Table of elastic constant C12, volume per atom and longitudinal speed of sound for crystals of two elements

The following data cover 9 crystals of two elements. Their elastic constant C12, volume per atom and longitudinal speed of sound were calculated with PBEsol, using VASP 6.6.1.

<table>
<tr><th>crystal</th><th>structure</th><th>C12 (GPa)</th><th>volume per atom (Å³)</th><th>longitudinal speed of sound (km/s)</th></tr>
<tr><td>ZrSb</td><td>rock salt</td><td>23</td><td>24.1</td><td>4.596</td></tr>
<tr><td>SiSn2</td><td>I4_1/amd</td><td>40</td><td>22.9</td><td>4.216</td></tr>
<tr><td>AlSb</td><td>NiAs type</td><td>54</td><td>23.1</td><td>4.224</td></tr>
<tr><td>PdS</td><td>P4_2/mmc</td><td>56</td><td>18.4</td><td>4.770</td></tr>
<tr><td>CoTe</td><td>NiAs type</td><td>100</td><td>16.7</td><td>4.807</td></tr>
<tr><td>GaN</td><td>rock salt</td><td>170</td><td>9.4</td><td>7.688</td></tr>
<tr><td>Ni7Sb</td><td>Fm-3m</td><td>176</td><td>11.4</td><td>5.673</td></tr>
<tr><td>NbCo</td><td>CsCl type</td><td>182</td><td>14.2</td><td>5.535</td></tr>
<tr><td>IrSi</td><td>P2_13</td><td>213</td><td>13.2</td><td>5.366</td></tr>
</table>

Crystals with a larger volume per atom tend to have a lower longitudinal speed of sound. One departure from the tendency involves ZrSb and SiSn2. Although ZrSb has the larger volume per atom of the two, at 24.1 Å³ against 22.9 Å³, its longitudinal speed of sound of 4.596 km/s is higher than the 4.216 km/s of SiSn2.